Crystals that contain titanium: formation energy and volume per atom

The formation energy and volume per atom in this table were calculated for 12 crystals that contain titanium with PBE. The calculations were run in VASP. The mean atomic mass is included for comparison. It follows from the formula and was not calculated.

```
crystal,formation energy (eV/atom),volume per atom (Å³),mean atomic mass (u)
ZrHfTi2O8 (P-4m2),-3.151,10.78,41
Ti3Fe5B2 (P4/mbm),-0.492,10.84,44
HfTi3O8 (Imm2),-3.151,11.19,38
TiReB (Fmmm),-0.597,11.79,82
Hf6TiC7 (R-3m),-0.977,12.22,86
BaSrTiNbO6 (Pmmm),-3.003,13.24,46
Ti3Si4Ge2 (C222),-0.479,14.83,45
Ti4SiGe (P-6m2),-0.591,15.46,49
TiTa3Ru4 (Cmmm),-0.422,15.62,124
HfTiTa2Si4 (Pmm2),-0.343,16.27,88
Ti3Al (I4/mmm),-0.254,16.72,43
Hf3Ti (P4/mmm),0.087,21.16,146
```

ZrHfTi2O8 and Ti3Fe5B2 differ little in volume per atom (10.78 Å³ and 10.84 Å³) but clearly in formation energy (-3.151 eV/atom and -0.492 eV/atom). Taken as a whole, the table shows a tendency for the formation energy to be higher in crystals whose volume per atom is larger. BaSrTiNbO6 goes against this trend. Its volume per atom is larger than that of Ti3Fe5B2, 13.24 Å³ against 10.84 Å³. Yet its formation energy is lower, -3.003 eV/atom against -0.492 eV/atom.